# Calculated elastic constant C33, lattice parameter a and elastic constant C13 of crystals of space group I-42d that contain arsenic

Consider 6 crystals of space group I-42d that contain arsenic. For each of them, elastic constant C33, lattice parameter a and elastic constant C13 were calculated with WC, using SIESTA, and the results are collected in the table.

```
crystal  C33 (GPa)   a (Å)  C13 (GPa)
ZnSiAs2        119  5.6112         63
ZnGeAs2        109  5.6855         57
AlInAs2         94  5.9028         50
MgSiAs2         67  5.9707         52
MgSnAs2         67  6.1229         42
MgGeAs2         65  6.0149         46
```

Next, set lattice parameter a against elastic constant C13. On the whole, the crystals with a larger lattice parameter a are those with a lower elastic constant C13. MgSiAs2 runs against this trend. Its lattice parameter a is larger than that of AlInAs2 (5.9707 Å against 5.9028 Å), yet its elastic constant C13 is higher (52 GPa against 50 GPa).

Consider the series MgSiAs2 5.9707 Å, MgGeAs2 6.0149 Å, MgSnAs2 6.1229 Å. One element is replaced by the next heavier member of its group each time, and each step raises the lattice parameter a. If only the 3 crystals that contain magnesium are taken, the mean lattice parameter a is 6.0362 Å. Without them it is 5.7332 Å.